A table of maximum atomic spin moment and work function for films with (010) faces

The table lists the maximum atomic spin moment and work function of 8 films with (010) faces, all calculated with LDA in SIESTA 5.4.2. The geometries were taken from an earlier relaxation with PBEsol, a method different from the one used here.

```
crystal          crystal structure    film  max. spin moment of an atom (μB)  work function (eV)
TiVO4(010)                    Cmmm   9.8 Å                             1.275                5.43
Fe3CoNiPd(010)                Amm2   7.3 Å                             2.959                4.58
FeNiB(010)                    Ima2   5.0 Å                             2.722                3.85
Co3PdPt2O6(010)               C2/m   4.2 Å                             1.475                4.71
CrSb2(010)                    Pnnm  10.1 Å                             3.365                4.73
Co3B(010)                     Pnma   9.8 Å                             1.373                4.10
TiTaAl3Co(010)                Amm2   7.5 Å                             0.001                3.87
MnCoP(010)                    Pnma   5.1 Å                             3.207                4.55
```

Of the crystals in the table, TiVO4(010) has the largest work function, at 5.43 eV, while FeNiB(010) has the smallest, at 3.85 eV. In this table, the work function and the maximum atomic spin moment show no clear relation to each other. Although the work function of Co3PdPt2O6(010) (4.71 eV) is close to that of CrSb2(010) (4.73 eV), their maximum atomic spin moments differ clearly: 1.475 μB against 3.365 μB.